For 15 films that contain nitrogen, band gap, ionisation energy and electron affinity were computed with r2SCAN, using GPAW, and are collected below. Structures were relaxed beforehand with PBEsol.

| crystal | crystal structure | film | band gap (eV) | ionisation energy (eV) | electron affinity (eV) |
|---|---|---|---|---|---|
| AlGaPN(11-20) | P3m1 | 3.5 Å | 2.903 | 5.880 | 2.977 |
| GaN(10-10) | wurtzite | 8.3 Å | 2.113 | 5.935 | 3.822 |
| AlN(10-10) | wurtzite | 16.2 Å | 3.288 | 5.857 | 2.569 |
| Ca2ZnN2(110) | I4/mmm | 10.0 Å | 1.249 | 3.663 | 2.414 |
| Li3N(10-10) | P6/mmm | 12.5 Å | 1.186 | 2.827 | 1.641 |
| YN(001) | – | 7 Å, Y at the surface | 0.710 | 3.273 | 2.563 |
| GaAlN2(11-20) | P3m1 | 7.9 Å | 2.661 | 5.933 | 3.272 |
| YSc2N3(010) | Immm | 6.9 Å | 0.561 | 3.438 | 2.878 |
| InN(110) | zinc blende | 7.1 Å | 0.815 | 5.460 | 4.645 |
| AlGaAsN(11-20) | P3m1 | 7.1 Å | 0.828 | 5.178 | 4.350 |
| Ga3AlN4(010) | Cm | 4.7 Å | 1.921 | 5.765 | 3.844 |
| Al2GaP2N(100) | Imm2 | 9.0 Å | 1.199 | 5.442 | 4.244 |
| GaInAsN(11-20) | P3m1 | 7.5 Å | 0.877 | 5.284 | 4.407 |
| Ga2PN(11-20) | P3m1 | 7.0 Å | 1.466 | 5.544 | 4.077 |
| YScN2(110) | P4/mmm | 11.7 Å | 0.386 | 3.295 | 2.909 |

Sorting by ionisation energy roughly sorts by band gap as well, with a higher ionisation energy usually meaning a larger band gap. Not every pair follows the tendency. The ionisation energy of InN(110) is higher than that of Ca2ZnN2(110) (5.460 eV versus 3.663 eV), while its band gap of 0.815 eV is smaller than the 1.249 eV of Ca2ZnN2(110).

Also off the trend are GaN(10-10) and AlN(10-10). The ionisation energy of GaN(10-10) is higher (5.935 eV against 5.857 eV), while its band gap is smaller than that of AlN(10-10) (2.113 eV against 3.288 eV). Of all entries, GaN(10-10) comes out with the highest ionisation energy (5.935 eV) and Li3N(10-10) with the lowest ionisation energy (2.827 eV). Averaged over the 3 crystals that contain yttrium, the ionisation energy is 3.335 eV. The remaining crystals average 5.231 eV.